# Films with (110) faces: electron affinity, band gap and ionisation energy

For 10 films with (110) faces, electron affinity, band gap and ionisation energy as calculated with r2SCAN+D4 using VASP 6.6.1. The structures used had been relaxed with PBEsol.

```
crystal       crystal structure                    film  electron affinity (eV)  band gap (eV)  ionisation energy (eV)
In2AsN(110)                   –   9 Å, N at the surface                    4.77            0.2                     4.9
HgTe(110)           zinc blende                  13.8 Å                    4.47            0.5                     5.0
In2AsP(110)                   –   9 Å, P at the surface                    4.09            1.2                     5.3
InAs(110)                     –  9 Å, As at the surface                    3.95            1.2                     5.1
CdTe(110)           zinc blende                  13.9 Å                    3.75            1.7                     5.5
In2SbAs(110)                  –  9 Å, Sb at the surface                    3.74            0.9                     4.7
SiC(110)            zinc blende        12.3 Å, H-capped                    3.10            2.2                     5.3
SrTe(110)             rock salt                  18.7 Å                    2.54            1.8                     4.3
LiTeH(110)               Pmc2_1                   3.7 Å                    1.81            3.7                     5.5
RbI(110)              CsCl type                  18.5 Å                    1.19            4.0                     5.2
```

On the whole, the larger the electron affinity, the smaller the band gap. An exception is In2AsP(110): its electron affinity is larger than that of In2SbAs(110) (4.09 eV against 3.74 eV), yet its band gap is larger (1.2 eV against 0.9 eV). Band gap ranges from 0.2 eV for In2AsN(110) to 4.0 eV for RbI(110). The 4 crystals that contain indium have a mean band gap of 0.9 eV, the others 2.3 eV.